### Minimum direct gaps of crystals of three elements

Calculations with RPBE in GPAW 26.7.0 give the minimum direct gaps shown here. The set holds 11 crystals of three elements. Structure relaxation was done separately, with LDA. One column is different. The mean atomic mass comes from the formula, not from the calculations.

| crystal | minimum direct gap (eV) | mean atomic mass (u) |
|---|---|---|
| AlGa3P4 (Cm) | 1.685 | 45.0 |
| Ga3AlN4 (Cm) | 2.737 | 36.5 |
| K2PtS2 (Immm) | 2.013 | 67.5 |
| CsTlF3 (Fm-3m) | 2.347 | 78.9 |
| Si2GeO6 (C2) | 5.285 | 25.0 |
| YTaO4 (P-4m2) | 2.949 | 55.6 |
| Ga3AlAs4 (Cm) | 0.967 | 67.0 |
| SiGeO4 (P-6m2) | 4.478 | 27.5 |
| MgSn2O4 (Imma) | 1.582 | 46.5 |
| Si2CO6 (C2) | 6.865 | 18.2 |
| ScIn3O6 (R3) | 2.597 | 48.5 |

The largest minimum direct gap belongs to Si2CO6 (6.865 eV). The smallest minimum direct gap belongs to Ga3AlAs4 (0.967 eV). In most cases, the minimum direct gap is smaller when the mean atomic mass is higher. This is a tendency, not a law. Not every crystal fits. CsTlF3 has a higher mean atomic mass than MgSn2O4 (78.9 u against 46.5 u), but a larger minimum direct gap (2.347 eV against 1.582 eV). YTaO4 and AlGa3P4 also break the pattern. YTaO4 has the higher mean atomic mass, 55.6 u against 45.0 u. Yet its minimum direct gap is larger: 2.949 eV against 1.685 eV. The 3 crystals that contain silicon have a mean minimum direct gap of 5.543 eV. The others average 2.110 eV.